Comparison of formation energy, minimum optical phonon frequency, mean nearest-neighbour distance and density across crystals that contain gallium

Each row gives the calculated formation energy, minimum optical phonon frequency, mean nearest-neighbour distance and density for one of 9 crystals that contain gallium. The calculations used PET-MAD-S 1.6, run in UPET.

| crystal | structure | formation energy (eV/atom) | min. optical phonon at Γ (cm⁻¹) | mean nearest-neighbour distance (Å) | density (g/cm³) |
|---|---|---|---|---|---|
| Ga2MoB2 | Imm2 | 0.162 | 82.39 | 2.0306 | 6.9 |
| GaBAsP | Pmm2 | -0.177 | 142.02 | 2.1477 | 4.6 |
| Ga5Sb4N | I-4 | -0.154 | 70.29 | 2.3147 | 5.8 |
| Ga3In2P5 | Cm | -0.443 | 65.20 | 2.3977 | 4.4 |
| GaSbAsP | Pm | -0.033 | 30.17 | 2.4729 | 4.9 |
| GaInAs2 | R3m | -0.383 | 52.56 | 2.5033 | 5.4 |
| AlGa2SbAs2 | Imm2 | -0.381 | 67.01 | 2.5042 | 4.9 |
| ZnGaHgAs2 | P2/m | 0.117 | -35.07 | 2.6719 | 7.6 |
| Al2GaInSb4 | R3m | -0.236 | 31.11 | 2.6828 | 4.9 |

GaBAsP shows the highest minimum optical phonon frequency of the set, 142.02 cm⁻¹, and ZnGaHgAs2 the lowest, -35.07 cm⁻¹. The minimum optical phonon frequency and the mean nearest-neighbour distance broadly move in opposite directions across the table. The trend does not hold for AlGa2SbAs2 against GaSbAsP. Although AlGa2SbAs2 has a higher minimum optical phonon frequency, 67.01 cm⁻¹ compared with 30.17 cm⁻¹, its mean nearest-neighbour distance of 2.5042 Å is larger than the 2.4729 Å of GaSbAsP. Some frequencies in the table are negative. These represent imaginary frequencies, and they indicate that the structure cannot remain stable in this form.